Elastic constant C33 and bulk modulus for a set of crystals that contain germanium

The elastic constant C33 and bulk modulus shown below were computed for 18 crystals that contain germanium using MACE-MPA-0 in MACE.

```
crystal         structure  C33 (GPa)  bulk modulus (GPa)
CaHgGeSe3             P-6      33.29                21.1
Ge7Sn2Pb3            P3m1      58.56                42.6
Ga2GeS              I-42d      69.03                57.4
Nb2GeO6                R3      83.78                53.7
Ge3SeS2             P-3m1      91.59                66.6
Zn2Cd2Ge3SnO12         R3      96.01                84.7
MgGeS3                R-3     105.22                69.6
Ni6Pt2Si3Ge          P3m1     106.92               137.4
GeSn             wurtzite     110.13                52.9
Si9Ge                 I-4     125.14                84.3
Si3Ge                R-3m     163.87                81.2
Cu2GeSnO4           P-3m1     278.20               105.9
TiNbGe              P-62m     278.56               183.9
Zr2Hf2GeO10          R-3m     280.66               232.3
Co2Ni2SiGe          P-6m2     349.86               208.5
Hg2SiGeN4            P3m1     389.62               135.8
SiGe5N8              R-3m     485.95               206.1
NbW4Si9Ge            I4mm     555.37               266.8
```

The highest bulk modulus in the table belongs to NbW4Si9Ge (266.8 GPa), and the lowest to CaHgGeSe3 (21.1 GPa). Crystals with a higher elastic constant C33 tend to have a higher bulk modulus as well.

Among the departures from this tendency is GeSn. Its elastic constant C33 of 110.13 GPa exceeds the 91.59 GPa of Ge3SeS2, whereas its bulk modulus (52.9 GPa) is lower than the 66.6 GPa found for Ge3SeS2. If we separate the 7 crystals that contain silicon from the rest, their mean bulk modulus is 160.0 GPa, against 88.2 GPa for the others.